Computed ionisation energy, minimum direct gap and electron affinity for a set of films with (0001) faces

Each row of the table corresponds to one of 11 films with (0001) faces and gives its ionisation energy, minimum direct gap and electron affinity. The values were calculated with LDA using VASP 6.6.1. The calculations start from crystal structures that had previously been relaxed with PBEsol.

| crystal | crystal structure | film | ionisation energy (eV) | minimum direct gap (eV) | electron affinity (eV) |
|---|---|---|---|---|---|
| Si3N4(0001) | P6_3/m | 4.4 Å | 6.1 | 1.4 | 4.863 |
| Rh2O3(0001) | R-3c | 9.2 Å | 5.3 | 0.4 | 4.944 |
| Lu2O3(0001) | P-3m1 | 11.4 Å | 6.8 | 3.7 | 3.246 |
| CdSnO3(0001) | R-3 | 20.0 Å | 6.8 | 1.4 | 5.399 |
| Sn3N4(0001) | P6_3/m | 3.4 Å | 6.4 | 1.3 | 5.202 |
| Al2O3(0001) | P3_121 | 5.5 Å | 7.2 | 3.5 | 3.753 |
| Ti3Zn2O8(0001) | R-3m | 9.4 Å | 7.1 | 2.4 | 4.721 |
| GeO2(0001) | P3_221 | 5.7 Å | 8.4 | 2.0 | 6.435 |
| Y2O3(0001) | R-3c | 10.0 Å | 3.9 | 2.7 | 1.403 |
| Sc2O3(0001) | R-3c | 9.4 Å | 8.4 | 4.1 | 4.327 |
| LiNbO3(0001) | R-3 | 14.2 Å | 7.1 | 3.9 | 3.122 |

The minimum direct gap is largest for Sc2O3(0001), with 4.1 eV, and smallest for Rh2O3(0001), with 0.4 eV. The electron affinities and minimum direct gaps in the table broadly move in opposite directions, so that a crystal with a larger electron affinity usually has a smaller minimum direct gap. Set against Y2O3(0001), Sc2O3(0001) breaks the pattern: with 4.327 eV its electron affinity is larger than the 1.403 eV of Y2O3(0001), but with 4.1 eV its minimum direct gap is larger than the 2.7 eV of Y2O3(0001). The same kind of departure appears when GeO2(0001) is compared with Rh2O3(0001). The electron affinity of GeO2(0001) is larger, at 6.435 eV versus 4.944 eV, while its minimum direct gap is larger, at 2.0 eV versus 0.4 eV.